Crystals of space group R3: refractive index and mean nearest-neighbour distance

The table lists refractive index and mean nearest-neighbour distance for 12 crystals of space group R3, calculated with PBE in the unnamed code. Mean atomic mass is not a calculated result. It follows from the formula.

```
crystal     mean atomic mass (u)  long-wavelength refractive index  mean nearest-neighbour distance (Å)
K3SI                       55.25                              1.69                                3.179
Al2GaInO6                  33.45                              2.02                                1.929
Li3SI                      35.96                              2.04                                2.537
Li2ZrTeO6                  32.87                              2.10                                1.973
AlB2N3                     15.10                              2.18                                1.625
AlGa2N3                    34.74                              2.33                                1.930
Sc2AlN3                    26.49                              2.55                                1.998
Sc3Ga2InN6                 39.43                              2.60                                2.033
Sc3GaIn2N6                 43.19                              2.63                                2.064
Y2Sc3GaN6                  38.87                              2.63                                2.096
Al3GaS6                    34.30                              2.83                                2.396
Mg2ZrTiS6                  38.01                              3.13                                2.477
```

Refractive index is highest for Mg2ZrTiS6 (3.13) and lowest for K3SI (1.69). Between mean nearest-neighbour distance and refractive index the table shows no evident link.